**Sheets that contain selenium and their mean nearest-neighbour distance and effective electron mass**

This table gives calculated mean nearest-neighbour distance and effective electron mass for 7 sheets that contain selenium. All values come from r2SCAN calculations that we run in VASP 6.6.1.

| crystal | mean nearest-neighbour distance (Å) | electron mass (mₑ) |
|---|---|---|
| PbSe | 2.792 | 0.139 |
| Sn4TeSe3 | 2.740 | 0.186 |
| In6Se5S | 2.621 | 0.206 |
| Mo3Te3Se2S | 2.547 | 0.573 |
| W3MoSe6S2 | 2.471 | 0.378 |
| Pd2Pt2Te3Se4S | 2.434 | 0.847 |
| W3SeS5 | 2.421 | 0.306 |

As a rule, the table shows a smaller effective electron mass for crystals whose mean nearest-neighbour distance is larger. The trend breaks for Mo3Te3Se2S and W3SeS5. Although the mean nearest-neighbour distance of Mo3Te3Se2S is larger (2.547 Å, compared with 2.421 Å for W3SeS5), the effective electron mass of Mo3Te3Se2S is larger (0.573 mₑ, compared with 0.306 mₑ). Taking the 3 crystals that contain tellurium as one group, we obtain a mean effective electron mass of 0.535 mₑ. The other crystals give 0.257 mₑ. Of all the crystals here, Pd2Pt2Te3Se4S shows the largest effective electron mass, at 0.847 mₑ, while PbSe shows the smallest effective electron mass, at 0.139 mₑ. With a mean nearest-neighbour distance of 2.434 Å for Pd2Pt2Te3Se4S and 2.421 Å for W3SeS5, the two crystals are almost equal in this respect, yet the effective electron mass is 0.847 mₑ for Pd2Pt2Te3Se4S and 0.306 mₑ for W3SeS5.